## Results for crystals of space group I4mm that contain oxygen: lattice parameter a and maximum zone-centre phonon frequency without LO shift

Listed below are the lattice parameter a and maximum zone-centre phonon frequency without LO shift of 6 crystals of space group I4mm that contain oxygen, as calculated with rigid-ion Morse using LAMMPS.

```
crystal     a (Å)  max. phonon at Γ, no LO shift (cm⁻¹)
Sr3ZrTiO7   4.072                                996.07
Sr3TiSnO7   3.986                                786.01
Sr2CaZr2O7  4.134                                908.02
BaCaTiO4    3.876                                688.76
BaSrTiO4    3.926                                655.97
Sr2CaTi2O7  3.870                                708.92
```

The lattice parameters a and maximum zone-centre phonon frequencies without LO shift in the table are broadly correlated: crystals with a larger lattice parameter a mostly show a higher maximum zone-centre phonon frequency without LO shift. An exception to this trend is BaSrTiO4: its lattice parameter a is larger than that of Sr2CaTi2O7 (3.926 Å vs 3.870 Å), yet its maximum zone-centre phonon frequency without LO shift is lower (655.97 cm⁻¹ vs 708.92 cm⁻¹). Of the crystals listed, Sr3ZrTiO7 has the highest maximum zone-centre phonon frequency without LO shift (996.07 cm⁻¹) and BaSrTiO4 the lowest maximum zone-centre phonon frequency without LO shift (655.97 cm⁻¹).